Computed density, mean nearest-neighbour distance and formation energy for crystals that contain niobium

Listed here are 10 crystals that contain niobium together with their density, mean nearest-neighbour distance and formation energy, which were computed with PBEsol using Quantum ESPRESSO 7.5.

```
crystal,density (g/cm³),mean nearest-neighbour distance (Å),formation energy (eV/atom)
Nb2W3 (I4/mmm),15.0,2.753,-0.05
Zr3Nb3Hg2 (P321),10.2,2.736,-0.09
NbRu (NiAs type),9.3,2.597,0.21
NbSb2 (C2/m),8.4,2.840,-0.32
Nb2V2CN3 (P3m1),7.3,2.109,-0.97
NbN (zinc blende),6.8,2.044,-0.87
Ba2ZrNbO6 (P4/mmm),6.5,2.221,-3.16
KLaNb2O6 (I-42m),6.0,2.141,-2.83
Sr3TiNb2O9 (P-3m1),5.6,2.144,-3.07
Nb2O5 (C2/m),4.5,1.860,-2.71
```

At one end of the range stands NbSb2, whose mean nearest-neighbour distance of 2.840 Å is the largest in the table, and at the other end Nb2O5, with 1.860 Å. The mean nearest-neighbour distance and the density tend to rise together: where the mean nearest-neighbour distance is larger, the density is mostly higher too.

The tendency does not hold for every pair. Sr3TiNb2O9 has the larger mean nearest-neighbour distance (2.144 Å against 2.044 Å for NbN), yet its density of 5.6 g/cm³ is lower than that of NbN, at 6.8 g/cm³. Another case of this kind is found in NbSb2 and Zr3Nb3Hg2. At 2.840 Å, the mean nearest-neighbour distance of NbSb2 is larger than the 2.736 Å of Zr3Nb3Hg2, but the density of NbSb2, 8.4 g/cm³, is lower than the 10.2 g/cm³ of Zr3Nb3Hg2. Similar mean nearest-neighbour distances, 2.753 Å for Nb2W3 and 2.736 Å for Zr3Nb3Hg2, go here with distinctly different densities, 15.0 g/cm³ and 10.2 g/cm³.